Values of maximum atomic spin moment and outward shift of the neighbours were calculated for 9 point defects in crystals that contain fluorine using PBEsol in the unnamed plane-wave code and are tabulated here.

```
crystal,crystal structure,defect,max. spin moment of an atom (μB),mean outward shift of neighbours (Å)
PaNa3F8,I4/mmm,"F vacancy, cell of 23 atoms",0.498,-0.05
KMgF3,cubic perovskite,"F vacancy, cell of 39 atoms",0.020,0.01
BaCuF4,Cmc2_1,"F vacancy (site 3 of 4), cell of 23 atoms",0.587,-0.09
LaOF,R-3m,"La vacancy, cell of 23 atoms",0.554,0.20
CoF2,P4_2/mnm,"Co vacancy, −1.6% biaxial strain in the (001) plane, cell of 23 atoms",2.789,0.22
Cr2F5,C2/c,"Cr vacancy (4-fold site), cell of 27 atoms",2.883,0.29
Ba2CuO2F,R-3m,"Ba vacancy, cell of 41 atoms",0.210,0.37
V6O7F5,Amm2,"O vacancy (site 1 of 3), cell of 35 atoms",1.560,-0.19
PH4F,P6_3mc,"H vacancy (next to 1 P), cell of 35 atoms",0.100,-0.07
```

Sorting by maximum atomic spin moment does not produce any recognizable order in the outward shift of the neighbours.